Below are 7 films that contain silver with their density of states near the Fermi level and surface energy, calculated with PBE using FLEUR.

```
crystal	crystal structure	film	DOS within 0.2 eV of the Fermi level (states/eV per atom)	surface energy (J/m²)
Zr2Ag(001)	I4/mmm	6.1 Å	1.91	2.29
AlAgRhRu(110)	F-43m	8.7 Å	1.44	1.51
Co3Ag(111)	Cu3Au type	8.5 Å	0.98	1.36
LiAg(110)	CsCl type	9.0 Å	0.32	0.61
Ag3Sn(100)	Pmmn	4.9 Å	0.53	0.59
Ag2F(11-20)	CdI2 type	7.6 Å	0.13	0.57
AgTe2Se(100)	I4/mmm	11.7 Å	0.54	0.26
```

The density of states near the Fermi level mostly goes up with the surface energy. The tendency does not hold for LiAg(110) and AgTe2Se(100). With 0.61 J/m², LiAg(110) has a higher surface energy than AgTe2Se(100) (0.26 J/m²), while its density of states near the Fermi level, 0.32 states/eV per atom, is lower than that of AgTe2Se(100) (0.54 states/eV per atom). By surface energy, Zr2Ag(001) comes out on top with 2.29 J/m² and AgTe2Se(100) at the bottom with 0.26 J/m².